Crystals of three elements: density and isotopically pure lattice thermal conductivity at 300 K

The table below lists the density and isotopically pure lattice thermal conductivity at 300 K of 7 crystals of three elements. All values were calculated with PBEsol in the unnamed code.

| crystal | density (g/cm³) | lattice thermal conductivity at 300 K, single isotopes (W/(m K)) |
|---|---|---|
| Si3GeO8 (Pmmm) | 4.78 | 48.2 |
| Ga3In2P5 (R3m) | 4.44 | 28.6 |
| CuSi2P3 (Imm2) | 3.33 | 28.2 |
| MgZn4Te5 (I-4m2) | 5.30 | 11.4 |
| AlIn3Sb4 (P3m1) | 5.37 | 8.5 |
| In2BiAs (I-42d) | 6.53 | 3.9 |
| MgHgSe2 (I-42d) | 5.80 | 1.1 |

The density spans a range from 3.33 g/cm³ for CuSi2P3 up to 6.53 g/cm³ for In2BiAs, which mark the lowest and highest values in the set. Looking down the table, you will see that a lower density mostly comes with a higher isotopically pure lattice thermal conductivity at 300 K, although not in every case. The trend does not hold for Si3GeO8 compared with CuSi2P3. Although Si3GeO8 has the higher isotopically pure lattice thermal conductivity at 300 K, 48.2 W/(m K) against 28.2 W/(m K), its density of 4.78 g/cm³ is higher than the 3.33 g/cm³ of CuSi2P3.